# Densities of states near the Fermi level for crystals of space group Pmn2_1

Calculations with LDA in GPAW gave the densities of states near the Fermi level shown here. The set covers 8 crystals of space group Pmn2_1. Before these calculations, the geometries were relaxed with r2SCAN. Mean atomic mass is a property of the formula, not an output of the calculations.

| crystal | DOS within 0.2 eV of the Fermi level (states/eV per atom) | mean atomic mass (u) |
|---|---|---|
| TiNiGePb | 0.42 | 96.6 |
| HfNiGe2 | 0.41 | 95.6 |
| PtIrSi2 | 0.13 | 110.9 |
| PtSnSb | 0.34 | 145.2 |
| TiVNiGe | 1.02 | 57.5 |
| NiSnSb | 0.34 | 99.7 |
| NiIrSi2 | 0.18 | 76.8 |
| TiWSi2 | 0.48 | 72.0 |

In most cases, where the mean atomic mass is higher, the density of states near the Fermi level is lower. TiNiGePb goes against this. Its mean atomic mass is higher than that of NiIrSi2 (96.6 u against 76.8 u). Yet its density of states near the Fermi level is higher (0.42 states/eV per atom against 0.18 states/eV per atom). Split the table by whether the crystals contain titanium. The 3 that do have a mean density of states near the Fermi level of 0.64 states/eV per atom. The others have 0.28 states/eV per atom. Of all entries, TiVNiGe shows the highest density of states near the Fermi level, 1.02 states/eV per atom. At the other end is PtIrSi2, with 0.13 states/eV per atom.